Computed formation energies across crystals that contain oxygen

Calculations with PBE in CP2K give the formation energies of 21 crystals that contain oxygen, collected in the table below. Mean atomic mass comes straight from the formula rather than from the calculations.

```
crystal                    mean atomic mass (u)  formation energy (eV/atom)
Sc6TaNbO14 (C2)                              35                     -3.2637
Ba3HfO5 (I4/mcm)                             74                     -2.9013
ZrNbO4 (Pc)                                  41                     -2.8812
TaAlO4 (P-4m2)                               45                     -2.7467
Ta5O12 (C2)                                  65                     -2.7265
K2TaNbO6 (Fm-3m)                             45                     -2.6177
HfWO4 (C2/m)                                 71                     -2.5917
Sr2TiRuO6 (I4/m)                             42                     -2.4907
TiPO4 (Cmcm)                                 24                     -2.4517
BaZrSnPbO6 (P4mm)                            65                     -2.2664
Li2WO3 (C2/c)                                41                     -1.9967
ScPbO3 (cubic perovskite)                    60                     -1.9826
GePbB2O6 (R-3)                               40                     -1.8866
GaCuW2O8 (P2)                                52                     -1.8618
V2FeAuO7 (C2)                                42                     -1.6939
Nb5SbO6 (I4/mmm)                             57                     -1.6830
VIrO4 (P-42_1m)                              51                     -1.5679
ZrPtPb3O7 (I4mm)                             85                     -1.4299
GaCuO2 (P6_3/mmc)                            41                     -1.2856
Zn2HgO3 (P3m1)                               63                     -0.9549
ZnCdSn2O4 (P4/mmm)                           60                     -0.8289
```

Looking at formation energy alone, ZnCdSn2O4 leads with -0.8289 eV/atom, and Sc6TaNbO14 trails with -3.2637 eV/atom. Whatever connection there may be between mean atomic mass and formation energy, it does not show up in these numbers.